Single layers: ionisation energy, electron affinity and minimum direct gap

Using VASP at the r2SCAN+D4 level, we obtained the ionisation energy, electron affinity and minimum direct gap of 6 single layers, as listed below. Each structure had been relaxed with PBEsol before the present calculations.

| crystal | ionisation energy (eV) | electron affinity (eV) | minimum direct gap (eV) |
|---|---|---|---|
| BePO3 | 6.92 | 3.1 | 4.397 |
| BePS3 | 6.27 | 3.8 | 2.478 |
| AlHO2 | 6.06 | 1.0 | 5.087 |
| BiSbTeSe2 | 5.73 | 4.6 | 1.317 |
| SbAsTeSe2 | 5.35 | 4.7 | 0.774 |
| BePTe3 | 5.03 | 4.5 | 0.552 |

The electron affinity ranges from 1.0 eV for AlHO2 to 4.7 eV for SbAsTeSe2. With few exceptions, the electron affinity is smaller where the minimum direct gap is larger. Exceptions do occur. BiSbTeSe2 has a larger minimum direct gap than BePTe3 (1.317 eV against 0.552 eV), yet its electron affinity is larger (4.6 eV against 4.5 eV). A mean electron affinity of 4.6 eV is found for the 3 crystals that contain tellurium, and one of 2.6 eV for all others.